The maximum shift of a host atom and defect formation energy of 9 germanium interstitials were calculated with PET-OMat-S in UPET and are gathered in the table that follows.

\begin{tabular}{lrrrr}
\hline
crystal & crystal structure & defect & max. shift of a host atom (Å) & defect formation energy (eV) \\
\hline
Si2GeSn & R3m & Ge interstitial, cell of 53 atoms & 0.1 & 2.5 \\
GeSn7 & P-43m & Ge interstitial, cell of 33 atoms & 0.1 & 1.4 \\
SiGe & Cc & Ge interstitial, cell of 37 atoms & 0.1 & 2.9 \\
Si11Ge5 & Pm & Ge interstitial, cell of 33 atoms & 0.2 & 3.5 \\
Zr2SiGeS2 & P-4m2 & Ge interstitial, cell of 25 atoms & 0.4 & 5.9 \\
Ge4SN4O & Cm & Ge interstitial, cell of 31 atoms & 0.7 & 2.8 \\
Si5Ge5SnC & Pm & Ge interstitial, cell of 25 atoms & 0.8 & 0.9 \\
Si14GePb & P-42m & Ge interstitial, cell of 33 atoms & 1.1 & 2.8 \\
Si4GeC3 & P-43m & Ge interstitial, cell of 33 atoms & 1.7 & 3.4 \\
\hline
\end{tabular}

The maximum shift of a host atom and the defect formation energy show no clear relation in this table.

Defects here carry no charge, and their energies are taken relative to the pure elements with which atoms are exchanged.